Computed mean nearest-neighbour distance, effective electron mass and formation energy of crystals of space group R3m

The table lists 14 crystals of space group R3m with their mean nearest-neighbour distance, effective electron mass and formation energy. All values were calculated with PBE in VASP.

| crystal | mean nearest-neighbour distance (Å) | electron mass (mₑ) | formation energy (eV/atom) |
|---|---|---|---|
| K2ZrAlBO6 | 1.83 | 0.51 | -2.583 |
| Zr3Sn2Pb5O15 | 2.14 | 0.67 | -2.064 |
| Mg2ZnCdO4 | 2.17 | 0.24 | -1.905 |
| Na3LiBrCl3 | 2.55 | 0.47 | -1.733 |
| YSc2InN4 | 2.31 | 0.42 | -1.272 |
| KNbS3 | 2.51 | 0.43 | -0.976 |
| Y2Al2BN5 | 1.88 | 0.22 | -0.823 |
| Zn6PbS7 | 2.39 | 1.10 | -0.708 |
| Mg3HgTe4 | 2.83 | 0.09 | -0.692 |
| AlGa4N5 | 1.95 | 0.17 | -0.643 |
| Al4GaAs4P | 2.45 | 0.10 | -0.481 |
| GaAl3As4 | 2.48 | 0.08 | -0.451 |
| Ga7AsP6 | 2.39 | 0.09 | -0.406 |
| Ga3InP4 | 2.40 | 0.09 | -0.348 |

On the whole, the effective electron mass is smaller where the formation energy is higher. This is a tendency, not a law. Not every pair follows this. Zn6PbS7 has a formation energy of -0.708 eV/atom, and Mg2ZnCdO4 one of -1.905 eV/atom. The effective electron mass of Zn6PbS7 is larger, however, at 1.10 mₑ compared with 0.24 mₑ.